**Table of band gaps: crystals of four elements**

Below are 13 crystals of four elements. Their band gaps come from AM05 calculations run in VASP. These values rest on structures relaxed earlier with LDA. The column for mean atomic mass is taken from the formula alone.

```
crystal	band gap (eV)	mean atomic mass (u)
V2CdHgO7 (C2)	1.99	48
Zn5CdS5O (P3m1)	0.74	51
ZrSiGe2O8 (Imm2)	2.46	33
Ti2TaPt3Rh6 (Pmm2)	0.00	123
Ti2TaNi6Pt3 (Pmm2)	0.00	101
Li2TaNbO6 (C2)	3.75	38
NiCu7Ag2Pt2 (Pmm2)	0.00	92
Ti2TaCu6Pt3 (Pmm2)	0.00	104
ZnAg2GeS4 (I-4)	0.99	60
La2MnFeO6 (Fm-3m)	0.00	48
LaLuSc2O6 (P-3m1)	3.13	50
Ga2FeWGe2 (P-4m2)	0.00	87
Al2GaInS6 (R3)	1.84	43
```

The mean atomic mass and the band gap tend to run against each other. A higher mean atomic mass usually comes with a smaller band gap. Compare ZnAg2GeS4 and La2MnFeO6: the mean atomic mass is 60 u for ZnAg2GeS4 and 48 u for La2MnFeO6, while the band gap is 0.99 eV and 0.00 eV. So here the higher mean atomic mass goes with the larger band gap.